Point defects in crystals that contain tantalum: distance to the site's neighbours and change in volume per atom

Below are the distance to the site's neighbours and change in volume per atom of 11 point defects in crystals that contain tantalum. They were calculated with r2SCAN. The program was GPAW 26.7.0.

```
crystal    crystal structure    defect  mean distance to neighbours (Å)  change in volume (%)
Ta2O5                   C2/m    25% Sn                           1.9878                 13.22
Hf4TaC5                 I4/m    20% Cl                           2.5286                  8.96
TaNbCN                  P3m1    25% Se                           2.4427                  8.09
TiTaNbC3                P3m1   16.7% P                           2.5740                  7.68
TaAlO4                  Pbcn  3.12% Cl                           2.3444                  2.13
YTaO4                   P2/c   12.5% N                           1.9895                  1.53
TaNbVN3                 Amm2   16.7% C                           2.1658                  0.80
TaN                  WC type    25% Nb                           2.2339                  0.09
TaNb3V2N6               P3m1   16.7% W                           2.1620                 -0.55
LiTaO3                   R-3     25% W                           1.9879                 -0.84
TaNbAsP                   Pc     25% O                           2.4532                 -4.29
```

The change in volume per atom does not follow the distance to the site's neighbours in any clear way here. TiTaNbC3 with 16.7% P has the largest distance to the site's neighbours in the table, at 2.5740 Å. Ta2O5 with 25% Sn has the smallest, at 1.9878 Å.